### Crystals of four elements and their calculated band gap, volume per atom and density

GPAW calculations at the revPBE+D3 level were carried out for 7 crystals of four elements, and the resulting band gap, volume per atom and density are tabulated below. Calculations of this kind do not show whether all of these crystals can be made. Some of them exist only on paper.

| crystal | structure | band gap (eV) | volume per atom (Å³) | density (g/cm³) |
|---|---|---|---|---|
| RbKIBr | P4/mmm | 4.2 | 47.643 | 2.89 |
| CsKTeCl6 | F-43m | 2.6 | 31.776 | 2.97 |
| BiSbTeSe2 | R3m | 0.4 | 29.531 | 6.93 |
| AlInAsP | R3m | 0.8 | 24.273 | 4.24 |
| InBAsP | R3m | 0.0 | 19.199 | 5.01 |
| MgZnCdO3 | P3m1 | 0.6 | 13.724 | 5.04 |
| Mg2SiGeO6 | R3 | 4.5 | 9.510 | 4.28 |

The density ranges from 2.89 g/cm³ for RbKIBr to 6.93 g/cm³ for BiSbTeSe2. Where the density is higher, the band gap is, as a rule, smaller. An exception is formed by Mg2SiGeO6 and CsKTeCl6: the density of Mg2SiGeO6 (4.28 g/cm³) is higher than that of CsKTeCl6 (2.97 g/cm³), yet its band gap (4.5 eV) is larger than that of CsKTeCl6 (2.6 eV). A close match in the density is found between AlInAsP and Mg2SiGeO6 (4.24 g/cm³ and 4.28 g/cm³). Their band gaps, 0.8 eV and 4.5 eV, are clearly apart.